### Crystals of space group R-3 that contain oxygen: lattice parameter c, density and minimum direct gap

For 7 crystals of space group R-3 that contain oxygen, the lattice parameter c, density and minimum direct gap were calculated with WC, using Quantum ESPRESSO, and the results are collected in the following table.

| crystal | c (Å) | density (g/cm³) | minimum direct gap (eV) |
|---|---|---|---|
| ScInO3 | 14.343 | 5.7 | 3.41 |
| AlInO3 | 14.006 | 6.0 | 2.80 |
| TaNbAg2O6 | 13.833 | 8.1 | 1.51 |
| Na2TaNbO6 | 13.618 | 5.8 | 2.32 |
| La2AlInO6 | 13.431 | 6.9 | 4.27 |
| La2ScAlO6 | 13.371 | 6.2 | 4.47 |
| Li2MoGeO6 | 13.102 | 4.8 | 2.57 |

The lattice parameter c is largest for ScInO3, at 14.343 Å, and smallest for Li2MoGeO6, at 13.102 Å. Knowing the minimum direct gap of a crystal in this table does not allow a reliable estimate of its lattice parameter c. Averaged over the 3 crystals that contain indium, the lattice parameter c is 13.927 Å. For the remaining crystals the mean is 13.481 Å.